### Volume per atom, band gap, net spin moment per atom and density of crystals of space group Pmn2_1

Below, 6 crystals of space group Pmn2_1 are listed together with their volume per atom, band gap, net spin moment per atom and density. All values were computed in the unnamed plane-wave code with r2SCAN.

| crystal | volume per atom (Å³) | band gap (eV) | net moment per atom (μB) | density (g/cm³) |
|---|---|---|---|---|
| FeCoB2 | 7.83 | 0.00 | 0.33 | 7.2 |
| MnHO2 | 8.49 | 0.35 | 1.00 | 4.3 |
| CoAg2GeSe4 | 24.40 | 0.33 | 0.38 | 5.6 |
| TiVO4 | 10.97 | 0.00 | 0.17 | 4.1 |
| FeAg2GeSe4 | 24.76 | 0.45 | 0.50 | 5.5 |
| NbVO4 | 12.15 | 0.00 | 0.33 | 4.7 |

A larger band gap is, for most entries, accompanied by a larger net spin moment per atom. Compared with MnHO2, FeAg2GeSe4 combines a larger band gap (0.45 eV versus 0.35 eV) with a smaller net spin moment per atom (0.50 μB versus 1.00 μB), contrary to the tendency stated above.